Listed below are 14 point defects in crystals that contain tantalum together with their distance to the site's neighbours, change in volume per atom and density of states near the Fermi level. The values come from r2SCAN calculations performed in VASP 6.6.1.

| crystal | crystal structure | defect | mean distance to neighbours (Å) | change in volume (%) | DOS within 0.4 eV of the Fermi level (states/eV per atom) |
|---|---|---|---|---|---|
| TaNbN | P31m | S-doped, cell of 27 atoms | 2.3219 | 3.125 | 0.438 |
| Ta | bcc | 6.25% Hf | 2.9185 | 1.220 | 1.268 |
| TaPt3 | Pmmn | 4.17% Zn | 2.7853 | -0.193 | 0.450 |
| Zr2TaC | P6_3/mmc | 12.5% O | 2.3063 | -0.177 | 0.766 |
| TaWN2 | Pmm2 | 6.25% O | 2.2909 | 0.775 | 0.368 |
| HfTaC2 | Cm | 16.7% N | 2.2815 | -0.741 | 0.263 |
| TaWSi2C4 | P3m1 | P-doped, cell of 32 atoms | 2.2910 | 2.814 | 0.290 |
| Zr2TaNb5N5 | Pmm2 | Sb-doped, cell of 26 atoms | 2.4570 | 2.693 | 0.460 |
| Zr2TaNbN4 | Pmm2 | 25% Sc | 2.2719 | -0.775 | 0.325 |
| TaV2 | cubic Laves | 12.5% Sc | 3.0388 | 1.317 | 1.494 |
| TaSiC2 | P3m1 | 8.33% In | 2.2195 | 0.657 | 0.213 |
| Ta2Nb2CN3 | Cm | 25% Bi | 2.4274 | 6.037 | 0.336 |
| Ta2Si | I4/mcm | Mn-doped, cell of 24 atoms | 2.5697 | 0.012 | 0.569 |
| Ta3Au | Pm-3n | Pt-doped, cell of 32 atoms | 2.8927 | -0.336 | 1.040 |

Taken as a whole, the entries with a larger distance to the site's neighbours also show a higher density of states near the Fermi level in most cases. A case that does not fit is the comparison of TaPt3 with 4.17% Zn (distance to the site's neighbours 2.7853 Å, density of states near the Fermi level 0.450 states/eV per atom) with Zr2TaC with 12.5% O (distance to the site's neighbours 2.3063 Å, density of states near the Fermi level 0.766 states/eV per atom), where the larger distance to the site's neighbours is accompanied by a lower density of states near the Fermi level. The distances to the site's neighbours range from 2.2195 Å for TaSiC2 with 8.33% In to 3.0388 Å for TaV2 with 12.5% Sc.